**Crystals that contain gold and their density of states near the Fermi level and mean nearest-neighbour distance**

Let's start with the table. It has 14 crystals that contain gold, and the density of states near the Fermi level and mean nearest-neighbour distance for each come from calculations with HSE06 in the unnamed code.

| crystal | structure | DOS within 0.2 eV of the Fermi level (states/eV per atom) | mean nearest-neighbour distance (Å) |
|---|---|---|---|
| In2Au2SnSb | R3m | 0.315 | 2.8654 |
| InAuSn | I4/mmm | 0.403 | 2.8573 |
| LaZnAuBi2 | P3m1 | 0.024 | 2.8521 |
| Au3Pt2 | R-3m | 0.347 | 2.8437 |
| AuPdSn4 | P4/mmm | 0.359 | 2.8372 |
| AuPd2Sn | Heusler | 0.305 | 2.7927 |
| AuPt2 | I4/mmm | 0.863 | 2.7813 |
| InCu2Au | P4/mmm | 0.218 | 2.7554 |
| AlAu2 | I4/mmm | 0.209 | 2.7302 |
| CuAuSn | I4/mmm | 0.252 | 2.6921 |
| Cu4AuSn | C2 | 0.208 | 2.6423 |
| InNiAuSn | P3m1 | 0.392 | 2.6223 |
| V5Au | Cmmm | 0.533 | 2.4587 |
| CuAuO2 | R-3m | 0.315 | 1.9076 |

For density of states near the Fermi level and mean nearest-neighbour distance, there's no clear pattern across the table.